Table of Young's modulus, minimum optical phonon frequency, mean nearest-neighbour distance and longitudinal speed of sound for crystals of space group Cmmm

Below are the calculated Young's modulus, minimum optical phonon frequency, mean nearest-neighbour distance and longitudinal speed of sound of 20 crystals of space group Cmmm. All values come from PBEsol calculations in the unnamed code.

| crystal | Young's modulus (GPa) | min. optical phonon at Γ (cm⁻¹) | mean nearest-neighbour distance (Å) | longitudinal speed of sound (km/s) |
|---|---|---|---|---|
| Ti2NbVN4 | 465 | 107.97 | 2.09 | 9.3 |
| ThVB4 | 451 | 139.16 | 2.02 | 7.6 |
| ZrHf2NbN4 | 417 | 109.01 | 2.24 | 6.8 |
| Ti2NbMoN4 | 400 | −142.10 | 2.13 | 8.6 |
| NbWSi4 | 395 | 164.59 | 2.64 | 7.4 |
| AlMo2B2 | 363 | 214.04 | 2.12 | 7.8 |
| Mg3ZnO4 | 261 | 151.61 | 2.10 | 8.3 |
| TiSnO4 | 259 | −105.20 | 1.98 | 7.8 |
| IrWO4 | 254 | 111.13 | 1.97 | 6.1 |
| V5Ir | 242 | 145.81 | 2.53 | 6.1 |
| TiNbAl6 | 240 | 129.19 | 2.69 | 8.0 |
| TaCo2Mo | 229 | 65.11 | 2.62 | 5.5 |
| TaW | 222 | 140.15 | 2.77 | 4.5 |
| Ta2SiGe | 215 | −91.88 | 2.58 | 4.9 |
| V5Si | 170 | 136.46 | 2.52 | 6.8 |
| In3Ni2Cu | 125 | 65.51 | 2.60 | 4.5 |
| In3Ni2Au | 119 | 61.26 | 2.65 | 4.2 |
| In3Ni2Ag | 113 | 64.31 | 2.64 | 4.3 |
| Ta2S5 | 97 | −105.65 | 2.37 | 5.0 |
| Sc2BiF9 | 85 | −152.13 | 2.04 | 6.0 |

Ti2NbVN4 shows the highest longitudinal speed of sound in the table, 9.3 km/s, while In3Ni2Au shows the lowest, 4.2 km/s. As a tendency, the longitudinal speed of sound is higher for the crystals with a higher Young's modulus. ZrHf2NbN4 and TiNbAl6 run against this tendency. The Young's modulus is 417 GPa for ZrHf2NbN4 and 240 GPa for TiNbAl6, but the longitudinal speed of sound of ZrHf2NbN4, 6.8 km/s, is lower than that of TiNbAl6, 8.0 km/s. The same holds for TaW relative to Sc2BiF9: the Young's modulus is higher for TaW (222 GPa vs. 85 GPa), whereas the longitudinal speed of sound is lower (4.5 km/s vs. 6.0 km/s). In the table of phonon frequencies, imaginary modes are listed as negative values. A structure with such a mode is not stable in the form given. Whether every crystal listed here can be synthesized is not established by these calculations. Some are known only as hypothetical structures.